### Table of formation energy, lattice parameter a, density of states near the Fermi level and density for crystals of space group P-3m1 that contain tellurium

Listed here are 8 crystals of space group P-3m1 that contain tellurium together with their formation energy, lattice parameter a, density of states near the Fermi level and density. All values were obtained from rev-vdW-DF2 calculations carried out in VASP.

| crystal | formation energy (eV/atom) | a (Å) | DOS within 0.2 eV of the Fermi level (states/eV per atom) | density (g/cm³) |
|---|---|---|---|---|
| Ti3Te2Se4 | −1.0083 | 3.581 | 0.417 | 5.6 |
| Hf3Te2Se4 | −1.1644 | 3.795 | 0.186 | 7.7 |
| CrTe2 | −0.1520 | 3.796 | 0.508 | 6.7 |
| Zr3Te2Se4 | −1.2047 | 3.807 | 0.225 | 5.9 |
| Sn3Te2Se4 | −0.2362 | 3.936 | 0.287 | 6.1 |
| Zr2SnTe6 | −0.6187 | 4.003 | 0.365 | 6.4 |
| V2Ge2Te5 | −0.0990 | 4.036 | 0.846 | 6.3 |
| Au2Ge2Te5 | −0.0532 | 4.193 | 0.410 | 8.4 |

The largest lattice parameter a belongs to Au2Ge2Te5 (4.193 Å), the smallest to Ti3Te2Se4 (3.581 Å). There is a general tendency for the formation energy to be higher when the lattice parameter a is larger. Against this tendency, the formation energy of Zr3Te2Se4 is lower than that of Ti3Te2Se4, −1.2047 eV/atom as opposed to −1.0083 eV/atom, even though Zr3Te2Se4 has the larger lattice parameter a of the two (3.807 Å as opposed to 3.581 Å). Zr2SnTe6 likewise departs from the trend. Its lattice parameter a (4.003 Å) is larger than that of CrTe2 (3.796 Å), while its formation energy, at −0.6187 eV/atom, is lower than the −0.1520 eV/atom of CrTe2. In the series Ti3Te2Se4 3.581 Å, Zr3Te2Se4 3.807 Å, Hf3Te2Se4 3.795 Å, where one element is replaced by the next one down in the same group, the lattice parameter a does not change in a single direction. A similar lattice parameter a, 3.796 Å for CrTe2 and 3.807 Å for Zr3Te2Se4, does not imply a similar formation energy here, since the values are −0.1520 eV/atom and −1.2047 eV/atom. A mean lattice parameter a of 3.780 Å is found for the 4 crystals that contain selenium, against 4.007 Å for all others in the table.